Calculated with r2SCAN in VASP 6.6.1, the mean nearest-neighbour distance and band gap of 9 crystals that contain indium are collected in the table below.

```
crystal,structure,mean nearest-neighbour distance (Å),band gap (eV)
AlInAg2Se4,I-4,2.4897,1.03
HfIn3N4,Pm-3m,2.3367,0.00
Al3InAs4,P2/m,2.6260,0.00
InAu,Pm,2.7977,0.00
ScGaIn2O6,Cm,1.9728,2.59
InTlP2,R3m,2.5718,0.00
In6As5P,Pm,2.6156,0.21
GaInAs2,Imma,2.7188,0.00
AlIn4N5,R3m,2.0750,0.31
```

Where the band gap is larger, the mean nearest-neighbour distance tends to be smaller. Compared with HfIn3N4, In6As5P has the larger band gap (0.21 eV against 0.00 eV), yet its mean nearest-neighbour distance, at 2.6156 Å against 2.3367 Å, is larger. Mean nearest-neighbour distance ranges from 1.9728 Å for ScGaIn2O6 to 2.7977 Å for InAu.